For 8 crystals that contain platinum, the degree of spin polarisation near the Fermi level, maximum atomic spin moment and volume per atom were calculated with PBE using Quantum ESPRESSO 7.5, and the table gives the results.

\begin{tabular}{lrrr}
\hline
crystal & degree of spin polarisation (\%) & max. spin moment of an atom (μB) & volume per atom (Å³) \\
\hline
MnCoNi3Pt3 (P4mm) & 59 & 3.45 & 13.142 \\
MnCoPtRu (P4mm) & 16 & 3.36 & 13.421 \\
Fe2CoPt (P2/m) & 67 & 2.83 & 12.813 \\
CoCu2Pt (Cmmm) & 72 & 1.90 & 12.861 \\
CoNi2Pt (R-3m) & 72 & 1.89 & 12.388 \\
TiAlCoPt (Pmmm) & 27 & 0.93 & 14.064 \\
Ni2PdPt (P4/mmm) & 70 & 0.83 & 13.327 \\
NiAgPt2 (P4/mmm) & 30 & 0.72 & 14.999 \\
\hline
\end{tabular}

Crystals with a larger volume per atom mostly have a lower degree of spin polarisation near the Fermi level. Compare NiAgPt2 with MnCoPtRu: the volume per atom is 14.999 Å³ against 13.421 Å³, while the degree of spin polarisation near the Fermi level is 30 % against 16 %, so NiAgPt2 has the higher degree of spin polarisation near the Fermi level despite the larger volume per atom. Of all entries, NiAgPt2 reaches the largest volume per atom (14.999 Å³) and CoNi2Pt the smallest (12.388 Å³).